Calculated density of states near the Fermi level, work function and mean nearest-neighbour distance for single layers that contain tellurium

Listed here are 9 single layers that contain tellurium with their density of states near the Fermi level, work function and mean nearest-neighbour distance, as calculated with PBE in the unnamed code.

| crystal | DOS within 0.2 eV of the Fermi level (states/eV per atom) | work function (eV) | mean nearest-neighbour distance (Å) |
|---|---|---|---|
| TaSnTe4 | 0.3 | 4.951 | 2.84 |
| In2SnTe4 | 0.3 | 4.998 | 3.00 |
| TiTe2 | 0.5 | 4.856 | 2.78 |
| NbWTe4 | 0.7 | 4.934 | 2.76 |
| In2Te3 | 0.4 | 5.394 | 2.96 |
| CrTe2 | 0.6 | 5.132 | 2.70 |
| MnPTe3 | 0.4 | 4.480 | 2.53 |
| HfSn2Te3SeS2 | 0.2 | 5.465 | 2.68 |
| ZrTeSe | 0.2 | 4.856 | 2.77 |

The work function does not follow the density of states near the Fermi level in any clear way here.